### Minimum direct gap and formation energy of crystals of two elements

Below you will find 10 crystals of two elements, each with its minimum direct gap and formation energy as calculated in the unnamed code with r2SCAN.

```
crystal             minimum direct gap (eV)  formation energy (eV/atom)
RhP2 (P2_1/c)                         0.840                     −0.7416
In2O3 (Ia-3)                          1.658                     −1.8498
BaS (CsCl type)                       1.998                     −2.2588
Cs2O (Pnnm)                           1.573                     −1.0634
HfO2 (I4_1/amd)                       5.273                     −3.7685
InP (zinc blende)                     1.029                     −0.3763
SiSn (zinc blende)                    1.009                      0.1483
Al4O5 (Cmcm)                          1.425                     −2.7924
GaAs (zinc blende)                    0.960                     −0.4611
HfO2 (Pca2_1)                         5.163                     −3.7815
```

Of the crystals in the table, SiSn has the highest formation energy (0.1483 eV/atom) and HfO2 (Pca2_1) the lowest formation energy (−3.7815 eV/atom). The formation energy and the minimum direct gap mostly move in opposite directions here, with a higher formation energy usually meaning a smaller minimum direct gap. Compare In2O3 with Al4O5: the formation energy is −1.8498 eV/atom for In2O3 and −2.7924 eV/atom for Al4O5, so In2O3 has the higher formation energy. Even so, its minimum direct gap of 1.658 eV is larger than the 1.425 eV of Al4O5. A further case is InP compared with RhP2. Its formation energy is higher, −0.3763 eV/atom rather than −0.7416 eV/atom, while its minimum direct gap is larger, 1.029 eV rather than 0.840 eV. The 5 crystals that contain oxygen have a mean formation energy of −2.6511 eV/atom, the others one of −0.7379 eV/atom.